The following table gives calculated density and volume per atom for 11 crystals that contain copper. The calculations used LDA and were carried out with the unnamed plane-wave code. The column of mean atomic mass is computed from composition, not from the calculations.

| crystal | structure | mean atomic mass (u) | density (g/cm³) | volume per atom (Å³) |
|---|---|---|---|---|
| AlCu3 | Pmmn | 54.4 | 7.834 | 11.5 |
| Cu3Pt | Cu3Au type | 96.4 | 13.406 | 11.9 |
| AlCu | CsCl type | 45.3 | 6.014 | 12.5 |
| Cu3N | ReO3 type | 51.2 | 6.608 | 12.9 |
| CuS | rock salt | 47.8 | 5.906 | 13.4 |
| ScInCu4 | F-43m | 69.0 | 8.420 | 13.6 |
| Al2Cu | I4/mcm | 39.2 | 4.636 | 14.0 |
| InCu2 | P6_3/mmc | 80.6 | 9.497 | 14.1 |
| YInCu4 | F-43m | 76.3 | 8.716 | 14.5 |
| SrCu2Sb2 | P4/nmm | 91.6 | 7.244 | 21.0 |
| CuI | Cmcm | 95.2 | 6.410 | 24.7 |

Values of the density lie between 4.636 g/cm³, for Al2Cu, and 13.406 g/cm³, for Cu3Pt. In general, a higher mean atomic mass is accompanied by a higher density, with some exceptions. One case that departs from this is CuI, whose mean atomic mass of 95.2 u exceeds the 69.0 u of ScInCu4, while its density of 6.410 g/cm³ is lower than the 8.420 g/cm³ of ScInCu4. The atoms of CuI take up more room than those of ScInCu4 (24.7 Å³ against 13.6 Å³ per atom). This is the reason CuI is the less dense of the two, even though its atoms are heavier. Cu3Pt and CuI have nearly the same mean atomic mass (96.4 u and 95.2 u) but clearly different values of the density (13.406 g/cm³ and 6.410 g/cm³).